We use CP2K to calculate, with LDA, the minimum direct gaps of 9 crystals that contain oxygen. The table collects the results. The structures come from an earlier relaxation with PBE. The column of mean atomic mass needs no calculation. We read it off the formula.

```
crystal    structure  mean atomic mass (u)  minimum direct gap (eV)
ZnSnO3          C2/m                    46                      0.4
Ag2O3           Fdd2                    53                      0.5
ZnSnO3           R32                    46                      1.0
Ga3In5O12         P1                    49                      1.1
GaInO3          C2/m                    47                      1.3
La2TiPbO6        R-3                    63                      2.1
TiO2        I4_1/amd                    27                      2.3
Mg7CdO8         P2/m                    26                      2.7
KZr2BiO6        Pmm2                    53                      3.1
```

Across the table, the minimum direct gap and the mean atomic mass vary without a clear pattern between them. The minimum direct gap is largest for KZr2BiO6 and smallest for ZnSnO3 (C2/m): 3.1 eV against 0.4 eV.